Calculations with PBEsol in GPAW gave the formation energy and mean nearest-neighbour distance of 16 crystals of space group R-3m, which are listed in the table. No calculation was needed for the mean atomic mass, which followed from the formula.

```
crystal   formation energy (eV/atom)  mean nearest-neighbour distance (Å)  mean atomic mass (u)
HfTiO4                       -3.1577                               2.0911                 48.39
Ti8C5                        -0.7980                               2.0991                 34.08
ScHfH4                       -0.6974                               2.0233                 37.91
CoIrSi4                      -0.5342                               2.3190                 60.58
Co3Sn2S2                     -0.4527                               2.2869                 68.33
MgZrSb2                      -0.4330                               2.9145                 89.76
GeSnS2                       -0.3687                               2.7336                 63.86
Zn2TeSe                      -0.2740                               2.6950                 84.33
InCuTe2                      -0.1282                               2.8148                108.39
NbSnH4                        0.0895                               1.9874                 35.94
Cd6SbAs3                      0.1283                               2.7426                102.10
SrLa                          0.1699                               3.8168                113.27
Ga13C2                        0.2507                               2.1488                 62.03
Hg6As3P                       0.3128                               2.6903                145.93
TaW                           0.4083                               2.8168                182.39
CuAg3Ru4                      0.5100                               2.6828                 98.93
```

In most pairs of crystals, the one with the higher mean atomic mass also had the larger mean nearest-neighbour distance. An example that did not follow was Hg6As3P against MgZrSb2. The mean atomic mass was 145.93 u for Hg6As3P and 89.76 u for MgZrSb2, yet the mean nearest-neighbour distance of Hg6As3P (2.6903 Å) was smaller than that of MgZrSb2 (2.9145 Å). The mean nearest-neighbour distance ranged from 1.9874 Å for NbSnH4 to 3.8168 Å for SrLa.